**Point defects in crystals that contain calcium: maximum atomic spin moment, distance to the site's neighbours, maximum gap near the Fermi level and change in volume per atom**

This table covers 8 point defects in crystals that contain calcium. It gives their maximum atomic spin moment, distance to the site's neighbours, maximum gap near the Fermi level and change in volume per atom, calculated with PBE. The program was GPAW 26.7.0.

\begin{tabular}{lrrrrrr}
\hline
crystal & crystal structure & defect & max. spin moment of an atom (μB) & mean distance to neighbours (Å) & max. gap near the Fermi level (eV) & change in volume (\%) \\
\hline
Ca3SiO5 & R3m & Na-doped, cell of 27 atoms & 0.30 & 2.502 & 3.1 & -0.9 \\
CaPdBr6 & R-3 & Ir-doped, cell of 32 atoms & 0.43 & 2.496 & 0.4 & -0.1 \\
CaCu2O2 & I4\_1/amd & 12.5\% N & 0.15 & 1.838 & 1.2 & -0.1 \\
Rb2CaSnCl6 & R3 & Sr-doped, cell of 30 atoms & 0.26 & 2.929 & 2.0 & 1.1 \\
CaV2O6 & C2/m & 25\% Mo & 0.36 & 1.884 & 2.5 & 2.9 \\
CaF2 & fluorite & La-doped, cell of 24 atoms & 0.24 & 2.501 & 6.7 & 3.8 \\
CaMgF4 & P4/mmm & Bi-doped, cell of 24 atoms & 0.29 & 2.492 & 4.6 & 4.1 \\
SrCaF4 & P4/mmm & Bi-doped, cell of 24 atoms & 0.33 & 2.594 & 4.3 & 4.2 \\
\hline
\end{tabular}

As a rule, the change in volume per atom is larger where the maximum gap near the Fermi level is larger. The rule is not strict. An exception: Na-doped Ca3SiO5 has a larger maximum gap near the Fermi level than Sr-doped Rb2CaSnCl6 (3.1 eV against 2.0 eV). Its change in volume per atom is smaller all the same (−0.9 % against 1.1 %).